For 7 crystals of the Cu3Au type that contain cadmium, density and lattice parameter a were calculated with LDA using VASP. The results are listed below. Unlike the other columns, mean atomic mass follows from the formula alone.

| crystal | density (g/cm³) | a (Å) | mean atomic mass (u) |
|---|---|---|---|
| Cd3Re | 12.6 | 4.10 | 130.9 |
| CdPd3 | 11.9 | 3.92 | 107.9 |
| Lu3Cd | 11.0 | 4.58 | 159.3 |
| Cd3Pd | 10.5 | 4.12 | 110.9 |
| NbCd3 | 9.7 | 4.19 | 107.5 |
| Ti3Cd | 6.4 | 4.05 | 64.0 |
| Rb3Cd | 3.0 | 5.87 | 92.2 |

Of all entries, Cd3Re shows the highest density and Rb3Cd the lowest: 12.6 g/cm³ against 3.0 g/cm³. Density generally follows mean atomic mass: crystals whose mean atomic mass is higher mostly have a higher density. The tendency does not hold for Lu3Cd and Cd3Re. With mean atomic mass values of 159.3 u and 130.9 u, the density of Lu3Cd is lower: 11.0 g/cm³ against 12.6 g/cm³. Although the atoms of Lu3Cd are heavier than those of Cd3Re, Lu3Cd is the less dense crystal. Its atoms take up more room, 23.9 Å³ against 17.3 Å³ per atom, and this outweighs the higher mass.

LDA usually gives volumes slightly smaller than measured, and so densities slightly too high.